**Transverse speed of sound, Young's modulus and entropy at 298 K of crystals that contain aluminium**

I calculated the transverse speed of sound, Young's modulus and entropy at 298 K of 13 crystals that contain aluminium with PBEsol, using VASP 6.6.1, and the values are collected in the table below. The column with the mean atomic mass is taken from the formula, not from the calculations.

```
crystal,structure,mean atomic mass (u),transverse speed of sound (km/s),Young's modulus (GPa),entropy at 298 K (J/(K·mol of atoms))
Sc2AlN3,P-3m1,26.49,6.04,382,14.02
TiAlIrRu,F-43m,92.03,3.58,359,25.31
ScAlInN3,P3m1,38.13,4.64,318,17.34
Al2Ru,Fddd,51.68,4.19,274,21.80
Al3PtRhIr,P4mm,95.19,2.77,234,30.25
TiAl2,Cmmm,33.94,4.87,206,22.36
Al2Cu,I4/mcm,39.17,3.11,115,28.14
Al2CuAg,R3m,56.34,2.60,112,33.01
Ba2AlGaSi2H2,Cm,53.69,3.07,99,25.29
CaAlSiH,P3m1,24.04,4.14,99,20.78
Al2CuAg,P2/m,56.34,2.37,97,33.15
Ba3Al3SiGe2H3,R3,55.78,3.00,96,26.06
Al3Ag,Cmmm,47.20,2.57,86,32.69
```

There is a loose tendency for crystals with a higher Young's modulus to have a higher transverse speed of sound too. Compare Al3PtRhIr with CaAlSiH. The Young's modulus of Al3PtRhIr is 234 GPa, that of CaAlSiH 99 GPa, but the transverse speed of sound of Al3PtRhIr, 2.77 km/s, is lower than that of CaAlSiH, 4.14 km/s.

TiAlIrRu is another exception: its Young's modulus is higher than that of TiAl2 (359 GPa against 206 GPa), yet its transverse speed of sound is lower (3.58 km/s against 4.87 km/s). The spread in Young's modulus is set by Sc2AlN3, at 382 GPa, and Al3Ag, at 86 GPa. If I take only the 3 crystals that contain silicon, the Young's modulus averages 98 GPa. The others average 218 GPa.